**A table of density of states near the Fermi level and volume per atom for crystals that contain zinc**

What follows is a table of 14 crystals that contain zinc together with their density of states near the Fermi level and volume per atom. The values are not measured but calculated, using PBE as implemented in VASP 6.6.1.

```
crystal,structure,DOS within 0.2 eV of the Fermi level (states/eV per atom),volume per atom (Å³)
ScZnAuC2,P-4m2,0.654,15.27
ZnN2,I4/mmm,0.530,21.82
Zn3In2Ni3,Pmm2,0.527,14.89
GdZn2AgPt2,Imm2,0.425,17.63
ZnPtSn2,P-3m1,0.408,21.82
ZnAuGe2,Pmn2_1,0.404,18.98
ZnIn2,I4/mcm,0.399,23.28
MgZn2Cd2Te5,C2/m,0.398,26.61
Zn4CuO5,R3m,0.331,12.26
Mg2ZnPd,Heusler,0.306,16.84
ZnAg2Au,Pmm2,0.272,17.07
Zn2CuAu,Heusler,0.246,14.75
ZnGeAsP,R3m,0.232,22.27
Zn4SnSe5,R-3m,0.123,20.83
```

The densities of states near the Fermi level range from 0.123 states/eV per atom for Zn4SnSe5 up to 0.654 states/eV per atom for ScZnAuC2. In this table the density of states near the Fermi level does not follow the volume per atom in any evident manner.

Whether all of these crystals can be made is not something these calculations can tell, and several of them are known only on paper.